Here are 6 crystals that contain copper with their electron mean free path at 300 K, electron–phonon coupling constant, c-axis Drude plasma energy and phonon-limited resistivity at 300 K. Every value comes from a PBEsol calculation run in the unnamed plane-wave code.

| crystal | structure | electron mean free path at 300 K (nm) | electron–phonon coupling λ | c-axis Drude plasma energy (eV) | resistivity from phonons at 300 K (μΩ cm) |
|---|---|---|---|---|---|
| CuPd | R-3m | 34.85 | 0.116 | 5.905 | 3 |
| Al4CuMo | I4/mmm | 24.02 | 0.184 | 4.614 | 11 |
| InCu5 | P-62m | 20.56 | 0.235 | 8.767 | 4 |
| AlCuPt2 | I4/mmm | 27.77 | 0.168 | 8.330 | 4 |
| Al4CuW | I4/mmm | 25.54 | 0.165 | 4.796 | 10 |
| Ti3Cu2Mo | P-3m1 | 2.60 | 0.501 | 3.818 | 40 |

InCu5 has the highest c-axis Drude plasma energy in the table, at 8.767 eV, and Ti3Cu2Mo the lowest, at 3.818 eV. The c-axis Drude plasma energy generally moves against the phonon-limited resistivity at 300 K. Crystals with a higher phonon-limited resistivity at 300 K mostly show a lower c-axis Drude plasma energy, even if not all of them do. Compare InCu5 with CuPd. InCu5 has a higher phonon-limited resistivity at 300 K, 4 μΩ cm against 3 μΩ cm, and still its c-axis Drude plasma energy, at 8.767 eV, is higher than that of CuPd, at 5.905 eV.